# Longitudinal speed of sound, Young's modulus and transverse speed of sound for crystals that contain magnesium

Listed below are 6 crystals that contain magnesium. For each, the longitudinal speed of sound, Young's modulus and transverse speed of sound were calculated with SevenNet-l3i5, using SevenNet.

```
crystal	structure	longitudinal speed of sound (km/s)	Young's modulus (GPa)	transverse speed of sound (km/s)
Mg3PbTe2Se2	Pm	3.00	16	1.16
Mg6Se5S	R3	4.82	47	2.42
Mg3Cd3Cu2O8	Pmm2	5.52	113	2.62
MgCdSn2O6	R3	5.75	145	2.98
Mg3Mn2Cd3O8	Pmm2	6.06	149	3.12
Mg4Cd3O7	C2/m	6.33	170	3.41
```

Sorted by transverse speed of sound, the crystals stand in the same order as sorted by Young's modulus. There is no exception. The Young's modulus ranges from 16 GPa for Mg3PbTe2Se2 to 170 GPa for Mg4Cd3O7.